Calculated minimum direct gaps for crystals that contain oxygen

For 12 crystals that contain oxygen, we calculated the minimum direct gaps with LDA in Quantum ESPRESSO, and the results are gathered in the table below. The crystal structures used here had been relaxed beforehand with r2SCAN+rVV10. The mean atomic mass is not a calculated result. It follows directly from the chemical formula.

| crystal | minimum direct gap (eV) | mean atomic mass (u) |
|---|---|---|
| PbO (Pbcm) | 2.2 | 112 |
| B2O3 (R-3c) | 4.8 | 14 |
| Zn3GeO4 (R3m) | 0.6 | 42 |
| Mg2ZnGe3O6 (Pm) | 1.7 | 36 |
| NiO2 (CdI2 type) | 0.9 | 30 |
| ZnSn3O4 (P4mm) | 1.7 | 61 |
| Sn2OF2 (C2/m) | 2.4 | 58 |
| ZnSn3O4 (Amm2) | 1.9 | 61 |
| PdAs6H12O4 (C2/m) | 1.1 | 27 |
| MgCdPb2O4 (P4mm) | 1.6 | 77 |
| TiGeO3 (R-3) | 1.4 | 34 |
| Ge2OF2 (C2/m) | 3.2 | 40 |

If we compare the minimum direct gap with the mean atomic mass, no consistent pattern appears for these crystals. For the minimum direct gap, the two extremes are B2O3, at 4.8 eV, and Zn3GeO4, at 0.6 eV.